# Calculated density of states near the Fermi level, lattice parameter a and maximum atomic spin moment of crystals with the cubic Laves structure

The following table holds 8 crystals with the cubic Laves structure. For each of them the density of states near the Fermi level, lattice parameter a and maximum atomic spin moment were calculated with PBE, and the program used was VASP.

```
crystal  DOS within 0.2 eV of the Fermi level (states/eV per atom)   a (Å)  max. spin moment of an atom (μB)
Co2Mo                                                          1.6  6.6194                               0.8
TaCo2                                                          1.4  6.7199                               0.3
HfCo2                                                          1.3  6.8666                               0.6
ScCo2                                                          1.1  6.8903                               1.1
ZrMn2                                                          1.1  7.0171                               0.9
ZrFe2                                                          0.8  7.0260                               1.9
ScFe2                                                          0.8  6.9531                               1.7
HfFe2                                                          0.7  6.9810                               1.9
```

Averaged over the 3 crystals that contain iron, the maximum atomic spin moment is 1.8 μB, compared with 0.7 μB for the remaining crystals. Crystals with a higher density of states near the Fermi level mostly have a smaller maximum atomic spin moment. Co2Mo and TaCo2 go against this. Although Co2Mo has the higher density of states near the Fermi level of the two (1.6 states/eV per atom and 1.4 states/eV per atom), its maximum atomic spin moment of 0.8 μB is larger than the 0.3 μB of TaCo2.